**Calculated effective hole mass and band gap of crystals of space group Pm**

For 11 crystals of space group Pm, we calculated the effective hole mass and band gap with LDA in GPAW, and the results are collected in the table below. Structural relaxation had been carried out beforehand with PBE+D3(BJ). The mean atomic mass is not a calculated quantity but follows directly from the chemical formula. Calculations with LDA usually underestimate band gaps relative to measurement. Not all of these crystals are necessarily accessible, since calculations of this kind do not address whether they can be made, and some exist only on paper.

| crystal | hole mass (mₑ) | band gap (eV) | mean atomic mass (u) |
|---|---|---|---|
| LuNbP2I2 | 0.89 | 1.0 | 97.3 |
| Sb8Se5S7 | 0.64 | 0.8 | 79.7 |
| W2Mo2Se5S3 | 0.85 | 0.7 | 87.6 |
| W3MoSe4S4 | 0.79 | 0.6 | 91.0 |
| SbAsSeSI2 | 0.96 | 1.1 | 93.6 |
| Bi4Sb4Te6SeS5 | 0.21 | 0.3 | 116.4 |
| Hf4SeS7 | 0.30 | 0.6 | 84.8 |
| Bi4SeS3Cl4 | 0.80 | 1.5 | 96.1 |
| PtSnSeS3 | 0.33 | 0.4 | 81.5 |
| Sb4Te3Se3 | 0.35 | 0.5 | 110.7 |
| ZrHf3Se3S5 | 0.27 | 0.3 | 85.3 |

Crystals with a larger effective hole mass tend to have a larger band gap as well. One departure from this trend involves LuNbP2I2 and Bi4SeS3Cl4: although the effective hole mass of LuNbP2I2 is larger (0.89 mₑ versus 0.80 mₑ), its band gap, 1.0 eV, is smaller than that of Bi4SeS3Cl4, 1.5 eV. SbAsSeSI2 shows the largest effective hole mass in the set, 0.96 mₑ, and Bi4Sb4Te6SeS5 the smallest, 0.21 mₑ. W3MoSe4S4 and Bi4SeS3Cl4 have nearly the same effective hole mass (0.79 mₑ and 0.80 mₑ) but clearly different band gaps (0.6 eV and 1.5 eV).